## Overview of surface energy, ionisation energy, mean nearest-neighbour distance and band gap in films that contain gallium

The values below are surface energy, ionisation energy, mean nearest-neighbour distance and band gap of 16 films that contain gallium, computed with PBEsol as implemented in Quantum ESPRESSO 7.5.

```
crystal          crystal structure    film  surface energy (J/m²)  ionisation energy (eV)  mean nearest-neighbour distance (Å)  band gap (eV)
GaAgTe2(110)                 I-42d   8.9 Å                   0.31                    5.18                                2.621           1.23
GaInSbAs(11-20)                R3m   4.3 Å                   0.45                    4.97                                2.514           1.20
GaIn4AsP4(010)                  Cm   4.1 Å                   0.55                    5.37                                2.427           1.65
GaInP2(11-20)                 P3m1   8.0 Å                   0.62                    5.44                                2.377           1.62
Al2GaP3(010)                  Imm2  17.4 Å                   1.04                    5.54                                2.350           1.04
Ga4InP5(11-20)                 R3m   3.9 Å                   0.64                    5.56                                2.309           1.77
Sc5GaN6(010)                  C2/m   9.4 Å                   2.70                    3.58                                2.067           0.82
GaAlN2(110)                 P4/mmm  14.5 Å                   1.22                    4.40                                2.054           0.74
GaIn3N4(010)                    Cm   3.4 Å                   1.19                    5.42                                1.944           1.20
GaIn2N3(11-20)                P3m1   3.4 Å                   1.18                    5.55                                1.937           1.34
InGaZnO4(11-20)                R3m   6.6 Å                   1.09                    6.38                                1.936           1.62
MgScGaO4(11-20)                R3m   8.2 Å                   1.22                    5.72                                1.934           3.05
LiGaO2(11-20)                 R-3m   7.3 Å                   1.66                    5.84                                1.929           2.47
GaInO3(100)                   C2/m  12.7 Å                   0.50                    6.74                                1.908           1.83
Al3Ga2InN6(010)                 Cm  14.4 Å                   2.08                    6.09                                1.893           2.15
AlGa2N3(010)                  Imm2   4.7 Å                   2.05                    5.42                                1.856           1.33
```

As a tendency, mean nearest-neighbour distance and surface energy move in opposite directions across these crystals. Sc5GaN6(010) has a larger mean nearest-neighbour distance than GaInO3(100) (2.067 Å against 1.908 Å), yet its surface energy is higher: 2.70 J/m² against 0.50 J/m². Almost the same mean nearest-neighbour distance (2.067 Å for Sc5GaN6(010), 2.054 Å for GaAlN2(110)) goes with a clearly different surface energy (2.70 J/m² against 1.22 J/m²).